**Computed density of states near the Fermi level and work function of films with (0001) faces**

The table lists the density of states near the Fermi level and work function of 14 films with (0001) faces. All values were calculated with LDA in SIESTA 5.4.2. The crystal structures had been relaxed with PBEsol before these calculations.

| crystal | crystal structure | film | DOS within 0.2 eV of the Fermi level (states/eV per atom) | work function (eV) |
|---|---|---|---|---|
| Co3Ir2(0001) | – | 10 Å, Ir at the surface | 1.3 | 5.697 |
| AgAuPd(0001) | – | 14 Å, Pd at the surface | 0.5 | 5.587 |
| IrRu(0001) | – | 9 Å, Ir at the surface | 0.9 | 5.558 |
| Co3Rh2(0001) | – | 10 Å, Rh at the surface | 1.5 | 5.557 |
| NiPtRh(0001) | – | 13 Å, Rh at the surface | 1.6 | 5.426 |
| Ru3W(0001) | P6_3/mmc | 4.3 Å | 1.1 | 4.904 |
| TaSi2(0001) | P6_222 | 4.4 Å | 0.6 | 4.425 |
| NbGe2(0001) | P6_222 | 4.5 Å | 0.7 | 4.396 |
| VGe2(0001) | P6_222 | 4.4 Å | 1.0 | 4.347 |
| Li3Ga2(0001) | R-3m | 9.2 Å | 0.4 | 4.242 |
| MgAl2(0001) | CdI2 type | 7.2 Å | 0.6 | 4.036 |
| TaSiSn(0001) | – | 9 Å, Sn at the surface | 0.7 | 3.876 |
| LiAgAu(0001) | – | 14 Å, Li at the surface | 0.4 | 3.059 |
| Y(0001) | hcp | 11.1 Å | 2.2 | 2.720 |

In this set, the work function did not follow the density of states near the Fermi level in any clear way.